**Band gaps in crystals that contain zinc, computed values**

Calculated values only: band gaps of 14 crystals that contain zinc, obtained with VASP 6.6.1 at the G0W0@PBE level. Geometries come from an earlier relaxation with r2SCAN. The mean atomic mass is not a calculated result. It follows directly from the formula.

```
crystal             band gap (eV)  mean atomic mass (u)
ZnSe (zinc blende)          2.334                  72.2
MgHfZnSnO6 (R3)             4.902                  48.3
MgZnO2 (R3m)                3.433                  30.4
ZnCd2HgS4 (P3m1)            1.206                  77.4
Zn3CdO4 (Amm2)              1.146                  46.6
TiZnO3 (R-3)                4.814                  32.2
V2Zn2O7 (C2/m)              3.732                  31.3
MgZnO2 (P4/mmm)             3.511                  30.4
CaZnC2O6 (R-3)              6.858                  22.5
ZnS (zinc blende)           3.315                  48.7
Zn2BeSe2S (P3m1)            3.026                  55.0
ZnSe (wurtzite)             2.338                  72.2
ZnCO3 (R-3c)                6.243                  25.1
ZnTe (zinc blende)          2.143                  96.5
```

The band gap ranges from 1.146 eV for Zn3CdO4 to 6.858 eV for CaZnC2O6. A higher mean atomic mass tends to come with a smaller band gap in this set. Compare MgHfZnSnO6 with MgZnO2 (R3m). The mean atomic mass of MgHfZnSnO6 is 48.3 u, that of MgZnO2 (R3m) 30.4 u, and yet the band gap of MgHfZnSnO6 (4.902 eV) is larger than that of MgZnO2 (R3m) (3.433 eV). Down one group of the periodic table the band gap goes down step by step: ZnS 3.315 eV, ZnSe (zinc blende) 2.334 eV, ZnTe 2.143 eV. Averaged over the 8 crystals that contain oxygen, the band gap is 4.330 eV, against 2.394 eV for the rest.